Below are the calculated formation energy and volume per atom of 15 crystals that contain zirconium. All values were obtained with PET-OMat-S in UPET.

\begin{tabular}{lrrr}
\hline
crystal & structure & formation energy (eV/atom) & volume per atom (Å³) \\
\hline
LuZr & Cm & 0.0405 & 25.9 \\
ZrFe3Mo3Sn6 & Cmm2 & -0.0183 & 18.4 \\
Zr2NiAg & P4/mmm & -0.1899 & 18.2 \\
ZrInCdNi2 & Cmmm & -0.2220 & 17.4 \\
ZrNiGe2 & Pmn2\_1 & -0.4485 & 16.6 \\
MgZrIr6Si4 & P6/mmm & -0.5693 & 16.0 \\
Zr2TiPtSi4 & Pm & -0.6797 & 16.3 \\
ZrHf2BCN & Pc & -1.1433 & 12.9 \\
ZrTiS2 & P4mm & -1.3676 & 17.0 \\
Zr3HfTi2N4 & Cm & -1.3925 & 13.5 \\
ZrHfAlN3 & P3m1 & -1.5243 & 10.9 \\
Zr2TiN3 & C2/m & -1.7624 & 11.3 \\
Zr5HfN6 & Pmmm & -1.8173 & 12.1 \\
Zr7HfN8 & P2/m & -1.8179 & 12.1 \\
Sc2ZrN3 & Immm & -1.9665 & 11.7 \\
\hline
\end{tabular}

The volume per atom is mostly larger where the formation energy is higher, though not in every case. The tendency does not hold for MgZrIr6Si4 and ZrTiS2. Although MgZrIr6Si4 has the higher formation energy, -0.5693 eV/atom compared with -1.3676 eV/atom, its volume per atom of 16.0 Å³ is smaller than the 17.0 Å³ of ZrTiS2. The 7 crystals that contain nitrogen have a mean volume per atom of 12.1 Å³, the others one of 18.2 Å³. At 25.9 Å³, the volume per atom of LuZr is the largest in the set. That of ZrHfAlN3, 10.9 Å³, is the smallest.